Crystals that contain boron: minimum direct gaps

Below you will find 13 crystals that contain boron, together with their minimum direct gaps. These numbers were calculated using Quantum ESPRESSO 7.5 and PBEsol. Unlike the other columns, the mean atomic mass is simply worked out from the formula of each crystal.

| crystal | minimum direct gap (eV) | mean atomic mass (u) |
|---|---|---|
| B3PN2 (Imm2) | 0.5 | 15.2 |
| ScBN2 (R3m) | 2.6 | 20.9 |
| B2AsP (R3m) | 2.6 | 31.9 |
| AlInBN3 (Cm) | 1.7 | 32.4 |
| AlGa4BN6 (P3m1) | 2.5 | 33.4 |
| VCd2BO6 (R3) | 2.6 | 38.3 |
| YGa4BN6 (P3m1) | 1.8 | 38.6 |
| AlIn2BN4 (P3m1) | 0.6 | 40.4 |
| B2SbP (P3m1) | 1.2 | 43.6 |
| Al4B2As5P (Cm) | 0.2 | 44.6 |
| Sc3In4BN8 (P3m1) | 0.4 | 44.8 |
| Al3B2As5 (R3m) | 0.4 | 47.7 |
| GaBAs2 (R3m) | 0.3 | 57.6 |

In most cases, a crystal whose mean atomic mass is higher has a smaller minimum direct gap. Compare VCd2BO6 with B3PN2. Although VCd2BO6 has the higher mean atomic mass of the two (38.3 u and 15.2 u), its minimum direct gap of 2.6 eV is larger than the 0.5 eV of B3PN2.